The table that follows reports the band gap, ionisation energy and mean nearest-neighbour distance of 6 films with (101) faces, each calculated with r2SCAN+D3(BJ)-ATM in the unnamed plane-wave code.

\begin{tabular}{lrrrrr}
\hline
crystal & crystal structure & film & band gap (eV) & ionisation energy (eV) & mean nearest-neighbour distance (Å) \\
\hline
SrCu2S2(101) & I4/mmm & 10.7 Å & 1.03 & 4.53 & 2.4397 \\
ZrSO(101) & P4/nmm & 9.3 Å & 1.63 & 5.57 & 2.2700 \\
GeO2(101) & rutile & 12.1 Å & 2.46 & 7.68 & 1.8196 \\
BiVO4(101) & I4\_1/a & 9.3 Å & 2.87 & 6.36 & 1.7885 \\
TiO2(101) & I4\_1/amd & 10.5 Å & 2.93 & 7.82 & 1.8610 \\
HfO2(101) & P4\_2/nmc & 8.8 Å & 4.82 & 7.07 & 2.0619 \\
\hline
\end{tabular}

Crystals with a higher ionisation energy tend to have a larger band gap as well. The trend does not hold for GeO2(101) and BiVO4(101). Although the ionisation energy of GeO2(101), 7.68 eV, is higher than that of BiVO4(101), 6.36 eV, its band gap is smaller, at 2.46 eV against 2.87 eV. The ionisation energy ranges from 4.53 eV for SrCu2S2(101) up to 7.82 eV for TiO2(101).